Computed Debye temperature and Young's modulus of selected crystals that contain tin

This table gives the Debye temperature and Young's modulus of 19 crystals that contain tin, as obtained from PET-OMat-S calculations carried out in UPET 0.3.1. The mean atomic mass in the table is not a result of the calculations. It follows directly from the chemical formula.

```
crystal       structure  elastic Debye temperature (K)  mean atomic mass (u)  Young's modulus (GPa)
Si3GeSn2N8           Pm                            515                    36                    160
Cu3Ag3Sn2          Amm2                            185                    94                     50
NbV2SnO8           Immm                            603                    37                    229
Rb2Sn4Br5Cl5         Cm                            102                    76                      9
Si8SnC3              Cm                            454                    32                     96
Ge2SnPbAs2P2         Cm                            214                    85                     54
CdNiSn2           P-3m1                            228                   102                     74
PtSn3Se8           R-3m                            193                    99                     47
CdSnTeS             R3m                            136                    98                     23
Pd3Sn2Sb2            Cm                            200                   114                     67
CsRb3Au7Sn2         R3m                            119                   154                     28
Mg6SiSn2           Immm                            354                    46                     74
Si2Ge3Sn          I-4m2                            335                    65                     95
Sc3SnN            Pm-3m                            462                    54                    165
Ge4SnC               Cm                            313                    70                     94
V4GeSn3            P2/m                            269                    79                     84
Pt2WSnS8           C2/m                            235                    79                     59
Sn3Se2S            C2/m                            223                    91                     59
HfCuSn            P-62m                            270                   120                    129
```

Looking down the table, one sees that the Young's modulus mostly follows the Debye temperature: crystals with a higher Debye temperature usually have a higher Young's modulus. Mg6SiSn2 is an exception to this trend: its Debye temperature is higher than that of HfCuSn (354 K against 270 K), yet its Young's modulus is lower (74 GPa against 129 GPa). The Young's modulus is highest for NbV2SnO8 (229 GPa) and lowest for Rb2Sn4Br5Cl5 (9 GPa).